Here we look at 10 crystals that contain germanium. Their minimum direct gaps were calculated with PBE in Quantum ESPRESSO 7.5 and are given in the table. We list the mean atomic mass for reference. It is worked out from the formula, not from the calculations.

\begin{tabular}{lrrr}
\hline
crystal & structure & minimum direct gap (eV) & mean atomic mass (u) \\
\hline
GePb3S4 & P4/mmm & 0.277 & 103 \\
SiGe2Pb3C6 & P31m & 0.349 & 72 \\
GeSn3O8 & Cmmm & 0.635 & 46 \\
Ge4SnTe4S & R3m & 0.662 & 95 \\
Zn2GeSnN4 & Pc & 0.709 & 47 \\
ZrGe3O8 & P2/m & 1.205 & 36 \\
HfGe5N8 & F-43m & 1.424 & 47 \\
TiGeO4 & P-4m2 & 2.048 & 31 \\
Si3GeC4 & P3m1 & 3.287 & 26 \\
Zr3GeO8 & I-42m & 4.173 & 40 \\
\hline
\end{tabular}

As a rule of thumb for this table, the mean atomic mass is lower in crystals whose minimum direct gap is larger. Not every pair fits. Zr3GeO8 has a minimum direct gap of 4.173 eV and TiGeO4 one of 2.048 eV, so the minimum direct gap of Zr3GeO8 is larger, but the mean atomic mass of Zr3GeO8 is higher: 40 u, compared with 31 u for TiGeO4.